Calculated values of maximum atomic spin moment and surface energy for 9 films with (101) faces are given below. All runs used PBE in Quantum ESPRESSO 7.5.

```
crystal        crystal structure    film  max. spin moment of an atom (μB)  surface energy (J/m²)
BaCo2As2(101)             I4/mmm   3.8 Å                               0.9                  0.868
LaCo2As2(101)             I4/mmm  11.4 Å                               0.9                  0.998
KFe2As2(101)              I4/mmm   3.6 Å                               2.1                  0.770
BaMn2As2(101)             I4/mmm   7.5 Å                               3.0                  0.805
CuRh2(101)                I4/mcm   7.3 Å                               0.0                  1.251
MnGa(101)                 P4/mmm  13.1 Å                               3.1                  1.234
SrCo2As2(101)             I4/mmm   7.5 Å                               0.0                  0.835
FeNi(101)                 P4/mmm  16.5 Å                               2.8                  2.162
Ni2Pd(101)                I4/mmm  12.9 Å                               0.9                  1.866
```

No clear relation between the surface energy and the maximum atomic spin moment was seen in this table.